### Calculated band gaps for crystals of four elements

The table gives band gaps for 10 crystals of four elements, calculated with RPBE in PySCF 2.15.1. Structures come from an earlier relaxation with r2SCAN. Unlike the other columns, mean atomic mass is taken from the formula, not calculated.

| crystal | band gap (eV) | mean atomic mass (u) |
|---|---|---|
| ZrTiPd2Sn2 (P-4m2) | 0.5 | 98.2 |
| SrTiAl2O6 (R32) | 1.9 | 28.5 |
| CuAgAu4Sn6 (P3m1) | 0.0 | 139.3 |
| CuAg4AuSn6 (R-3) | 0.0 | 117.0 |
| SnPb2Te2Se (Cm) | 0.3 | 144.5 |
| ZrTi3Pd4Sn4 (P-43m) | 0.5 | 94.6 |
| BaZr2PbO6 (Cm) | 3.4 | 62.3 |
| CuAg3Au2Sn6 (R-3) | 0.0 | 124.4 |
| CuAgAu4Sn6 (R3) | 0.0 | 139.3 |
| BaSrHf2O6 (Fm-3m) | 3.8 | 67.8 |

Broadly, mean atomic mass falls as band gap rises. An exception is SnPb2Te2Se. Its band gap, 0.3 eV, is larger than that of CuAg4AuSn6, 0.0 eV, but its mean atomic mass, 144.5 u, is higher than the 117.0 u of CuAg4AuSn6. Averaged over the 3 crystals that contain oxygen, the band gap is 3.0 eV, against 0.2 eV for the rest.